### Elastic constant C44, Young's modulus, lattice parameter a and bulk modulus of crystals with the cubic perovskite structure that contain fluorine: calculated values

The elastic constant C44, Young's modulus, lattice parameter a and bulk modulus of 16 crystals with the cubic perovskite structure that contain fluorine have been calculated with PBEsol, using VASP. The results are collected in the following table.

```
crystal  C44 (GPa)  Young's modulus (GPa)   a (Å)  bulk modulus (GPa)
NaMgF3       36.97                 114.01  3.8981               76.47
MgAgF3       32.46                 104.75  3.9078               90.49
NaZnF3       23.10                  83.56  3.9970               82.72
RbCuF3       39.21                  93.96  4.0579               83.45
KZnF3        32.79                  95.38  4.0583               80.43
KFeF3        24.46                  78.68  4.0846               80.08
RbZnF3       38.37                  98.73  4.1107               79.83
KMnF3        22.47                  75.07  4.1814               70.41
BaCuF3        0.81                  14.12  4.1903               77.82
CsMoF3       16.28                  68.51  4.2797               89.51
KPtF3         3.89                  34.37  4.3037               83.31
LiCdF3        6.46                  45.81  4.3541               64.35
NaCdF3        8.70                  50.81  4.3672               63.93
KCdF3        13.32                  59.79  4.3970               63.15
CsCaF3       23.37                  74.63  4.4976               53.89
CsPbF3       10.01                  46.86  4.8096               45.43
```

The largest lattice parameter a in the table is found for CsPbF3 (4.8096 Å), the smallest for NaMgF3 (3.8981 Å). Where the lattice parameter a is larger, the Young's modulus is mostly lower. Against the trend, a larger lattice parameter a is found for CsCaF3 than for BaCuF3 (4.4976 Å and 4.1903 Å), whereas the Young's modulus of CsCaF3 is higher: 74.63 GPa, compared with 14.12 GPa. A deviation of the same kind is observed for RbZnF3 relative to NaZnF3. The lattice parameter a of RbZnF3 is larger, at 4.1107 Å against 3.9970 Å, but a higher Young's modulus is obtained for it (98.73 GPa against 83.56 GPa). A steady rise of the lattice parameter a is found down the group in the series LiCdF3 4.3541 Å, NaCdF3 4.3672 Å, KCdF3 4.3970 Å. Among the crystals, 3 contain caesium. Their mean lattice parameter a is 4.5290 Å, against 4.1468 Å for the remainder.